Calculated values of density of states near the Fermi level and work function across films with (010) faces

This table summarises the density of states near the Fermi level and work function of 8 films with (010) faces. Each value comes from a PBE calculation run in CP2K 2026.2. The geometries used here were obtained from an earlier relaxation with PBEsol.

```
crystal,crystal structure,film,DOS within 0.2 eV of the Fermi level (states/eV per atom),work function (eV)
Zr4CN(010),Cmmm,15.3 Å,0.68,3.09
NiPtGe2(010),Pmc2_1,6.0 Å,0.64,4.58
InAgSn(010),Amm2,5.2 Å,0.50,4.06
Ta2NbN3(010),Amm2,7.3 Å,0.53,4.33
TaWSi4(010),Cmmm,15.9 Å,0.33,4.35
Pt2Mo(010),Immm,9.8 Å,0.84,4.88
HfTi2CN2(010),Imm2,6.5 Å,0.35,3.10
Nb2GeS(010),Imm2,6.9 Å,0.47,4.51
```

The density of states near the Fermi level does not appear to follow the work function in any consistent way here.